The table below lists the distance to the site's neighbours, substitution energy and change in volume per atom of 14 gallium-doped crystals that contain germanium, all calculated with MACE-MPA-0 in MACE 0.3.16.

| crystal | crystal structure | defect | mean distance to neighbours (Å) | substitution energy (eV) | change in volume (%) |
|---|---|---|---|---|---|
| Nb3Ge | Pm-3n | Ga-doped, cell of 32 atoms | 2.8970 | 0.43 | 0.2 |
| FeGe | P2_13 | Ga-doped, cell of 32 atoms | 2.7004 | -0.06 | 0.4 |
| Al6Ge5 | R-3c | Ga-doped, cell of 66 atoms | 2.6437 | 0.25 | 0.0 |
| Si5Ge6Sn | Pm | Ga-doped, cell of 24 atoms | 2.4546 | 0.04 | 0.8 |
| Si4Ge5Sn | Cm | Ga-doped, cell of 30 atoms | 2.4517 | -0.04 | 0.6 |
| SnGeSiC | P6_3mc | Ga-doped, cell of 32 atoms | 2.4413 | 0.31 | -0.3 |
| Si4Ge3Sn | Cm | Ga-doped, cell of 32 atoms | 2.4335 | -0.21 | -1.4 |
| SiGe | P-6m2 | Ga-doped, cell of 72 atoms | 2.4266 | 0.26 | 0.3 |
| Si14GeSn | P-42m | Ga-doped, cell of 32 atoms | 2.4201 | 0.29 | 0.8 |
| Cr3Ge2 | P-6m2 | Ga-doped, cell of 30 atoms | 2.4110 | 0.01 | 0.6 |
| SiGe6C | P3m1 | Ga-doped, cell of 32 atoms | 2.4044 | 0.07 | -0.3 |
| Si7Ge | P2_1/m | Ga-doped, cell of 32 atoms | 2.3882 | 0.33 | 0.7 |
| Si9Ge | R3m | Ga-doped, cell of 40 atoms | 2.3873 | 0.33 | 0.6 |
| Si2GeC | Pmn2_1 | Ga-doped, cell of 32 atoms | 2.0341 | -0.25 | 0.2 |

Of all the crystals listed, Ga-doped Nb3Ge has the largest distance to the site's neighbours (2.8970 Å) and Ga-doped Si2GeC the smallest distance to the site's neighbours (2.0341 Å). Knowing the distance to the site's neighbours of a crystal here says little about its change in volume per atom. Ga-doped SiGe6C and Ga-doped Si7Ge have nearly the same distance to the site's neighbours, 2.4044 Å and 2.3882 Å, yet their changes in volume per atom differ clearly: -0.3 % against 0.7 %.

All defects here carry no charge. Their energies assume that atoms are exchanged with the pure elements.